The table lists the volume per atom and density of 9 crystals that contain molybdenum. All values were calculated with SevenNet-l3i5 in SevenNet 0.13.0.

```
crystal        structure  volume per atom (Å³)  density (g/cm³)
Fe2MoB4             Immm                 8.325             7.15
ScNbFe2Mo2          Imm2                15.578             7.84
HfTi3MoN5            R3m                10.241             7.91
Mo4P2C             P-62m                13.303             8.16
ZrCo4Mo            F-43m                12.921             9.06
WMo3                Immm                16.014            12.23
TaNbIr4Mo2Si4         Pm                14.762            12.63
W3Mo                P2/m                16.139            16.65
TaW12Mo              P-1                16.261            18.11
```

Among these crystals, the density is highest for TaW12Mo (18.11 g/cm³). It is lowest for Fe2MoB4 (7.15 g/cm³). Crystals with a higher density mostly have a larger volume per atom as well. Compare ZrCo4Mo with ScNbFe2Mo2. The density is higher for ZrCo4Mo (9.06 g/cm³ against 7.84 g/cm³). The volume per atom is smaller for ZrCo4Mo (12.921 Å³ against 15.578 Å³). This runs against the tendency. Density is the mean atomic mass divided by the volume per atom. With mass in u and volume in Å³, multiply by 1.6605 to get g/cm³. The 3 crystals that contain tungsten have a mean density of 15.66 g/cm³. The remaining crystals have a mean of 8.79 g/cm³. In density, ScNbFe2Mo2 and HfTi3MoN5 hardly differ (7.84 g/cm³ and 7.91 g/cm³). In volume per atom they differ clearly (15.578 Å³ and 10.241 Å³).